Calculated elastic constant C33, elastic constant C12 and Debye temperature of crystals that contain molybdenum

In a series of UPET calculations with PET-OMat-S, the elastic constant C33, elastic constant C12 and Debye temperature were determined for 7 crystals that contain molybdenum, and the table summarizes the outcome. The mean atomic mass in the table is not a result of the calculations but follows directly from the chemical formula.

\begin{tabular}{lrrrr}
\hline
crystal & C33 (GPa) & C12 (GPa) & elastic Debye temperature (K) & mean atomic mass (u) \\
\hline
Pt2WMo5 (P-4m2) & 417.5 & 176 & 313.95 & 132 \\
NbMo3 (P4/mmm) & 400.0 & 200 & 403.37 & 95 \\
K2OsMoO6 (P4/mmm) & 375.4 & 94 & 590.78 & 46 \\
HfNb3Mo2C3 (P3m1) & 369.7 & 113 & 433.90 & 76 \\
Ti3MoGe2 (P-3m1) & 359.3 & 147 & 373.61 & 64 \\
MoP (I4\_1md) & 312.1 & 158 & 535.34 & 63 \\
Al5RhMo2 (P4/mmm) & 247.2 & 151 & 450.98 & 54 \\
\hline
\end{tabular}

Crystals with a higher Debye temperature tend to have a lower mean atomic mass, although the trend is not strict. An exception to the trend appears when NbMo3 is compared with Ti3MoGe2. The Debye temperature of NbMo3, 403.37 K, is higher than that of Ti3MoGe2, 373.61 K, and still its mean atomic mass is higher, 95 u against 64 u.